### Computed mean nearest-neighbour distance and density of crystals of space group C2/c

Here 9 crystals of space group C2/c are listed with mean nearest-neighbour distance and density. These values were calculated in SevenNet with SevenNet-0. The mean atomic mass is not a calculated result. It follows from the formula.

| crystal | mean nearest-neighbour distance (Å) | density (g/cm³) | mean atomic mass (u) |
|---|---|---|---|
| FeTeO4F | 1.887 | 4.25 | 38.06 |
| Nb2O5 | 1.880 | 4.95 | 37.97 |
| MgTiO3 | 1.874 | 3.35 | 24.03 |
| YNbO4 | 1.979 | 5.32 | 40.97 |
| TiVO4 | 1.926 | 4.26 | 27.13 |
| Ag3AsS3 | 2.387 | 5.15 | 70.67 |
| VNiPt | 2.548 | 12.95 | 101.57 |
| Pd4B3 | 2.088 | 9.46 | 65.44 |
| LuTaO4 | 1.969 | 9.68 | 69.99 |

Crystals with a higher mean atomic mass mostly have a larger mean nearest-neighbour distance as well. The rule has exceptions. One exception is FeTeO4F. Its mean atomic mass of 38.06 u exceeds the 27.13 u of TiVO4. Its mean nearest-neighbour distance, 1.887 Å, is nevertheless smaller than the 1.926 Å of TiVO4. The mean nearest-neighbour distance ranges from 1.874 Å for MgTiO3 to 2.548 Å for VNiPt.